### Computed mean nearest-neighbour distance and band gap for sheets that contain bismuth

Using PBE in VASP 6.6.1, we computed the mean nearest-neighbour distance and band gap of 14 sheets that contain bismuth. The table summarizes what came out.

```
crystal          mean nearest-neighbour distance (Å)  band gap (eV)
GeBiSbTeSe3                                   2.8721            0.9
BiSbBr6                                       2.8544            2.6
Cd2BiI                                        2.9343            0.0
Bi2As2Te2SeS3                                 2.6679            0.8
InBiBr6                                       2.7529            2.8
Ga2Bi2Te2SeS3                                 2.5308            0.3
Ge3Bi3SbAs2Se12                               2.7306            0.0
Ge3Bi3Sb2AsSe12                               2.7550            0.0
Bi3Sb3Se8S                                    2.8379            0.6
ZrHfBi2Br2                                    2.8466            0.0
Bi2Sb2Se3S3                                   2.7874            0.6
Bi3Se4                                        2.9287            0.0
Bi2SbAsTe3S3                                  2.7299            0.8
GeSnBi4Se8                                    2.8482            0.0
```

The largest mean nearest-neighbour distance in the table belongs to Cd2BiI, and the smallest mean nearest-neighbour distance belongs to Ga2Bi2Te2SeS3. There is no clear connection here between mean nearest-neighbour distance and band gap. BiSbBr6 and GeSnBi4Se8 have nearly the same mean nearest-neighbour distance (2.8544 Å and 2.8482 Å), but clearly different band gap: 2.6 eV against 0.0 eV.